We calculate minimum direct gap and effective hole mass for 8 crystals of three elements with LDA, using VASP, and list them below. These calculations use structures relaxed earlier with PBEsol. Mean atomic masses come from the chemical formulas, not from the calculations.

| crystal | structure | minimum direct gap (eV) | hole mass (mₑ) | mean atomic mass (u) |
|---|---|---|---|---|
| ZrSiC2 | R3m | 0.951 | 0.7 | 35.83 |
| LiScS2 | R-3m | 2.268 | 0.5 | 29.00 |
| Zn3HgTe4 | Cm | 0.512 | 0.1 | 113.39 |
| Na2GeO3 | Cmc2_1 | 3.228 | 3.3 | 27.77 |
| Ta2ZnO6 | P4_2/mnm | 2.716 | 1.9 | 58.14 |
| ScTaO4 | Pnc2 | 3.507 | 2.4 | 48.32 |
| LuTaO4 | Pnc2 | 3.704 | 4.3 | 69.99 |
| YTaO4 | P-4m2 | 2.744 | 1.4 | 55.64 |

The largest minimum direct gap belongs to LuTaO4 (3.704 eV), the smallest to Zn3HgTe4 (0.512 eV). A larger minimum direct gap mostly goes with a larger effective hole mass. Compare LiScS2 with ZrSiC2: the minimum direct gap of LiScS2 is larger at 2.268 eV (against 0.951 eV), but its effective hole mass of 0.5 mₑ is smaller than the 0.7 mₑ of ZrSiC2.